### Density of states near the Fermi level and work function for films with (11-20) faces that contain molybdenum

Calculated values of density of states near the Fermi level and work function for 6 films with (11-20) faces that contain molybdenum follow. Method: rev-vdW-DF2. Program: CP2K. Geometries come from an earlier relaxation with PBE.

| crystal | crystal structure | film | DOS within 0.2 eV of the Fermi level (states/eV per atom) | work function (eV) |
|---|---|---|---|---|
| MoSiC2(11-20) | P6_3mc | 7.8 Å | 0.503 | 4.821 |
| TaWMo(11-20) | P3m1 | 4.5 Å | 1.206 | 4.846 |
| Nb2MoCN2(11-20) | P-6m2 | 4.4 Å | 0.786 | 4.191 |
| TaMoN2(11-20) | P6_3/mmc | 5.8 Å | 0.416 | 4.138 |
| MoP(11-20) | WC type | 9.7 Å | 0.910 | 4.888 |
| ZrMoN2(11-20) | P-6m2 | 9.0 Å | 0.674 | 3.952 |

Range of the work function: from 3.952 eV for ZrMoN2(11-20) to 4.888 eV for MoP(11-20). In most cases, the work function is larger where the density of states near the Fermi level is higher.

One case against the trend: for TaWMo(11-20) the density of states near the Fermi level is 1.206 states/eV per atom and the work function is 4.846 eV, for MoP(11-20) the density of states near the Fermi level is 0.910 states/eV per atom and the work function is 4.888 eV. The higher density of states near the Fermi level here comes with the smaller work function. The mean work function is 4.094 eV among the 3 crystals that contain nitrogen and 4.852 eV among the others.